Calculated densities of states near the Fermi level for crystals that contain titanium

What you see in the table are the densities of states near the Fermi level of 9 crystals that contain titanium, calculated with PBEsol using FLEUR MaX-R8.1. We took the structures as relaxed with PBE and did not relax them again. The mean atomic mass is not a calculated result. It follows directly from the formula.

| crystal | mean atomic mass (u) | DOS within 0.2 eV of the Fermi level (states/eV per atom) |
|---|---|---|
| TiVZn6 (P4/mmm) | 61.39 | 0.67 |
| ZrTiN2 (P4/mmm) | 41.78 | 0.42 |
| Ti2Al3Co3 (P-4m2) | 44.18 | 0.98 |
| HfTiB2 (P2_1/m) | 61.99 | 0.51 |
| TiTaMo4 (Amm2) | 102.10 | 0.65 |
| TiNb5 (P2/m) | 85.40 | 1.45 |
| Ca2TiMoO6 (Fm-3m) | 32.00 | 0.33 |
| TiWO4 (Cmmm) | 49.28 | 0.62 |
| TiW (CsCl type) | 115.85 | 1.68 |

- If you scan the density of states near the Fermi level column, the top value belongs to TiW with 1.68 states/eV per atom and the bottom value to Ca2TiMoO6 with 0.33 states/eV per atom.
- If you sort by mean atomic mass, the density of states near the Fermi level tends to climb along with it. It is a tendency, not a strict rule.
- HfTiB2 and Ti2Al3Co3 go against the trend. HfTiB2 has the higher mean atomic mass of the two (61.99 u versus 44.18 u), but its density of states near the Fermi level of 0.51 states/eV per atom is lower than the 0.98 states/eV per atom we get for Ti2Al3Co3.